The table lists the band gap, effective hole mass and net spin moment per atom of 9 crystals that contain oxygen, calculated with r2SCAN in the unnamed code. The crystal structures were relaxed beforehand with PBEsol, a different method from the one used for these values.

| crystal | structure | band gap (eV) | hole mass (mₑ) | net moment per atom (μB) |
|---|---|---|---|---|
| NbFeO4 | Cmmm | 1.352 | 1.0 | 0.0 |
| MnCd2SiO6 | Fm-3m | 0.903 | 1.3 | 0.3 |
| Li2FeCoO4 | C2/m | 0.579 | 1.6 | 0.6 |
| Sr2MnGeO6 | P-3m1 | 2.430 | 1.6 | 0.3 |
| RbZr2FeO6 | Amm2 | 1.409 | 1.8 | 0.5 |
| GdAl2GaO6 | Cm | 3.590 | 1.9 | 0.7 |
| NbVO4 | P2_1 | 0.475 | 2.0 | 0.3 |
| TaCrO4 | Pmn2_1 | 0.633 | 2.6 | 0.5 |
| Ta2NiO6 | P-1 | 2.326 | 4.8 | 0.2 |

In this table, no clear link between the net spin moment per atom and the effective hole mass can be seen. Ta2NiO6 has the largest effective hole mass in the table, 4.8 mₑ, and NbFeO4 the smallest, 1.0 mₑ.